A table of Debye temperature and mean nearest-neighbour distance for crystals of space group C2/m

We worked through 13 crystals of space group C2/m in SevenNet, computing the Debye temperature and mean nearest-neighbour distance of each with SevenNet-0, and the results went into the table below.

```
crystal,elastic Debye temperature (K),mean nearest-neighbour distance (Å)
FeCo3,372.9,2.481
Hf2NbWC4,445.6,2.240
Cs2AgAuO2,102.3,2.379
GaWS4,282.8,2.344
Ti3Al2Ga,317.8,2.807
Si2GeSnO8,770.3,1.841
Zr5C2N3,595.5,2.315
Bi4PIO4,220.6,2.465
ScAl3Ga2N6,827.0,2.034
Zr3Ti2NbN6,580.0,2.186
Mg2TaN3,512.9,2.147
AlGaFe2F10,446.9,1.869
SrCa4O5,560.8,2.394
```

Crystals whose mean nearest-neighbour distance was larger usually had a Debye temperature that was lower, with some exceptions. An exception we marked was Zr5C2N3. Its mean nearest-neighbour distance of 2.315 Å was larger than the 1.869 Å of AlGaFe2F10, but its Debye temperature of 595.5 K came out higher than the 446.9 K of AlGaFe2F10. Calculations like these did not tell us whether all of these crystals can be made, and some of them exist only on paper.